## Calculated net spin moments per atom for crystals that contain gold

FLEUR was used with PBE to calculate net spin moments per atom. The calculations cover 10 crystals that contain gold. The table below gives the results. Mean atomic masses are taken from the chemical formulas. They are not outputs of the calculations.

| crystal | structure | net moment per atom (μB) | mean atomic mass (u) |
|---|---|---|---|
| Fe4Co2AgAu | Pmmm | 1.8 | 80.76 |
| CoAu | P4/mmm | 0.9 | 127.95 |
| CrAuS2 | P-3m1 | 0.8 | 78.27 |
| CrAuS2 | R3m | 0.7 | 78.27 |
| TiAu | CsCl type | 0.5 | 122.42 |
| TiAu | WC type | 0.4 | 122.42 |
| MnAl4Au | I422 | 0.3 | 59.97 |
| CoCuAu | P3m1 | 0.0 | 106.48 |
| Mn2GaAu | P4/mmm | 0.0 | 94.14 |
| Mn2AuGe | P4/mmm | 0.0 | 94.87 |

The net spin moment per atom does not follow the mean atomic mass in any clear way here. Consider the 3 crystals that contain manganese. Their net spin moment per atom averages 0.1 μB. The remaining crystals average 0.7 μB.